The table lists the lattice parameter a and lattice parameter b of 6 crystals of space group P2_1/m, calculated with LDA in the unnamed code.

<table>
<tr><th>crystal</th><th>a (Å)</th><th>b (Å)</th></tr>
<tr><td>Ti2CuIr</td><td>6.3739</td><td>3.0090</td></tr>
<tr><td>Ti2CoCu</td><td>6.1060</td><td>3.0123</td></tr>
<tr><td>Ti2NiCu</td><td>6.0379</td><td>3.0174</td></tr>
<tr><td>Ti2CuRu</td><td>6.1090</td><td>3.0440</td></tr>
<tr><td>NiPdSi2</td><td>5.3067</td><td>3.3741</td></tr>
<tr><td>Cu2AgSn</td><td>4.8412</td><td>4.3462</td></tr>
</table>

The lattice parameter a and the lattice parameter b broadly run in opposite directions: crystals with a larger lattice parameter a generally have a smaller lattice parameter b. For Ti2CuRu and Ti2CoCu the order is different: Ti2CuRu has the larger lattice parameter a (6.1090 Å versus 6.1060 Å), while its lattice parameter b (3.0440 Å) is larger than that of Ti2CoCu (3.0123 Å). Ti2CuIr has the largest lattice parameter a (6.3739 Å), while Cu2AgSn has the smallest lattice parameter a (4.8412 Å).